## Data on surface energy and mean nearest-neighbour distance for films with (001) faces

The table below holds the surface energy and mean nearest-neighbour distance of 7 films with (001) faces, obtained from SevenNet-0+D3(BJ) calculations performed in SevenNet.

| crystal | crystal structure | film | surface energy (J/m²) | mean nearest-neighbour distance (Å) |
|---|---|---|---|---|
| SiO2(001) | C2/c | 10.3 Å | 2.22 | 1.590 |
| SiGeO4(001) | P2_1/c | 7.0 Å | 1.82 | 1.704 |
| ZrTiO4(001) | P2/c | 10.2 Å | 1.19 | 1.944 |
| RhAsTe(001) | P2_13 | 15.4 Å | 1.05 | 2.497 |
| ScVO4(001) | I4_1/a | 13.2 Å | 0.72 | 1.819 |
| ReTeS(001) | F-43m | 5.1 Å | 0.64 | 2.460 |
| CsI(001) | rock salt | 11.4 Å | 0.12 | 3.837 |

- The largest mean nearest-neighbour distance belongs to CsI(001) (3.837 Å), the smallest to SiO2(001) (1.590 Å).
- In most cases, the surface energy is lower where the mean nearest-neighbour distance is larger.
- Compared with ScVO4(001), ZrTiO4(001) has a larger mean nearest-neighbour distance, 1.944 Å against 1.819 Å, and nevertheless a higher surface energy, 1.19 J/m² against 0.72 J/m².